A computational survey of densities of states near the Fermi level in crystals that contain titanium

Using the unnamed code at the r2SCAN level, we have calculated the densities of states near the Fermi level of 10 crystals that contain titanium. The results are collected in the table below. The geometries used here were obtained from earlier relaxations with PBE. The mean atomic mass listed in the table is obtained from the composition alone and not from the calculations.

| crystal | structure | mean atomic mass (u) | DOS within 0.2 eV of the Fermi level (states/eV per atom) |
|---|---|---|---|
| Hf2TiCN2 | Imm2 | 74.15 | 0.311 |
| Ti4CrFe2Ir | R3m | 68.42 | 0.535 |
| TiAl2CoAg2 | Amm2 | 62.75 | 0.550 |
| TiNb4N5 | I4/mmm | 48.95 | 0.431 |
| Zr2TiS6 | Immm | 46.96 | 0.323 |
| TiCoSi | P-62m | 44.96 | 0.677 |
| TiTaAl8 | P2/m | 44.47 | 0.469 |
| Ti3NbAl2C2 | P3m1 | 39.31 | 0.333 |
| ZrTi2C3 | P-3m1 | 37.17 | 0.133 |
| ZrTi3VN5 | I4mm | 35.58 | 0.431 |

Values of the density of states near the Fermi level range from 0.133 states/eV per atom for ZrTi2C3 to 0.677 states/eV per atom for TiCoSi. Within this set, the mean atomic mass shows no evident dependence on the density of states near the Fermi level. Among the 3 crystals that contain carbon, the mean density of states near the Fermi level is 0.259 states/eV per atom. The remaining crystals have a mean of 0.488 states/eV per atom. Calculations of this kind do not establish whether all of these crystals can be synthesised, and some exist only on paper.